**Point defects in crystals that contain arsenic compared by distance to the site's neighbours and change in volume per atom**

Here we look at 12 point defects in crystals that contain arsenic. For each one, the distance to the site's neighbours and change in volume per atom were computed with PBEsol, using the unnamed code, and the results are collected in the table.

```
crystal       crystal structure                                                              defect  mean distance to neighbours (Å)  change in volume (%)
Cu3AsSe4                  I-42m                                                            16.7% Cd                             2.63                  5.14
CaCuAs                 P6_3/mmc                                          Te-doped, cell of 24 atoms                             2.53                  2.57
Al3Sb2As                   P3m1                                                              25% Te                             2.69                  2.52
Al5Ga2Sb2As5                R3m                                          Sn-doped, cell of 42 atoms                             2.73                  1.65
Ga3Sb2As                  I-4m2                                                            11.1% Se                             2.62                  0.70
BaNi2As2O8                  R-3                                          Ir-doped, cell of 52 atoms                             1.87                  0.48
AlIn4As2P3                  R3m                                          Si-doped, cell of 30 atoms                             2.54                  0.38
AlInAsP                     R3m  Si-doped, +3% biaxial strain in the (0001) plane, cell of 28 atoms                             2.53                  0.37
Al3Ga3SbAs5                P3m1                                                            8.33% Si                             2.52                  0.03
Al2AsP                     P3m1                                          Zn-doped, cell of 48 atoms                             2.41                 -0.22
Ga3In2As5                   R3m                                                            6.67% Si                             2.49                 -0.30
Ga4In2As3P3                  P1                                          Al-doped, cell of 36 atoms                             2.43                 -1.12
```

For change in volume per atom, the table runs from -1.12 % for Al-doped Ga4In2As3P3 up to 5.14 % for Cu3AsSe4 with 16.7% Cd. There is a tendency here, though not a strict law. A larger distance to the site's neighbours generally goes with a larger change in volume per atom. Al3Ga3SbAs5 with 8.33% Si and Ir-doped BaNi2As2O8 run against this tendency. Al3Ga3SbAs5 with 8.33% Si has the larger distance to the site's neighbours of the two (2.52 Å and 1.87 Å), while its change in volume per atom is smaller (0.03 % and 0.48 %). For Te-doped CaCuAs, the distance to the site's neighbours is 2.53 Å and the change in volume per atom is 2.57 %. For Al3Ga3SbAs5 with 8.33% Si, the distance to the site's neighbours is 2.52 Å, close to that of Te-doped CaCuAs, but the change in volume per atom is 0.03 %. Group the crystals by whether they contain indium. The 4 that do have a mean change in volume per atom of -0.17 %, the others one of 1.61 %.